Listed below are the maximum atomic spin moment and density of states near the Fermi level of 21 point defects in crystals that contain copper. All values were calculated with PBEsol using GPAW.

| crystal | crystal structure | defect | max. spin moment of an atom (μB) | DOS within 0.4 eV of the Fermi level (states/eV per atom) |
|---|---|---|---|---|
| CoNiCu4 | R-3m | Co-on-Ni antisite, cell of 24 atoms | 1.43 | 1.120 |
| CoNiCu2 | I-4m2 | 12.5% Fe | 2.72 | 1.054 |
| Co3Cu | P-6m2 | 16.7% Ni | 1.64 | 0.999 |
| Ti2AlCu | P4/mmm | B interstitial, cell of 33 atoms | 0.28 | 0.961 |
| CoCu | R-3m | 6.25% Al | 1.58 | 0.940 |
| CoCuAg2 | Cm | Co-on-Ag antisite (next to 7 Ag, 3 Co and 2 Cu), cell of 24 atoms | 1.75 | 0.935 |
| Co3Cu2 | P-3m1 | 16.7% Ru | 1.66 | 0.842 |
| MgCu2 | R-3m | 25% Fe, −1.5% biaxial strain in the (111) plane | 2.16 | 0.796 |
| Fe2CuO4 | spinel | Na-doped, cell of 28 atoms | 1.33 | 0.778 |
| Ti3AlCu6 | Amm2 | 8.33% Co | 0.00 | 0.676 |
| AlFeCu3Pd3 | P-4m2 | 8.33% Ga | 3.01 | 0.624 |
| Cr4FeCuS8 | F-43m | 6.25% P | 2.62 | 0.558 |
| Al4Co2CuIr | R-3m | Au-doped, cell of 32 atoms | 0.17 | 0.464 |
| MnCuAs | P4/nmm | Co-doped, cell of 24 atoms | 3.05 | 0.457 |
| MnAlCu2 | Heusler | Al-on-Cu antisite, cell of 32 atoms | 3.24 | 0.400 |
| Cu2AgPt | Pmm2 | 25% Mn | 3.58 | 0.400 |
| Al2CoCu | P4/mmm | Cu-on-Co antisite, cell of 32 atoms | 0.00 | 0.386 |
| Al3CoCu2 | P4/mmm | Al vacancy (next to 6 Al and 8 Cu), cell of 23 atoms | 0.51 | 0.339 |
| Cr2CuSe4 | spinel | Ga-doped, cell of 28 atoms | 2.67 | 0.288 |
| MnCu2SnS4 | I-42m | 12.5% Pd | 3.79 | 0.258 |
| InCuSnO4 | Imma | In-on-Cu antisite, cell of 28 atoms | 0.34 | 0.189 |

Sorting by the density of states near the Fermi level does not bring the maximum atomic spin moment into any recognisable order.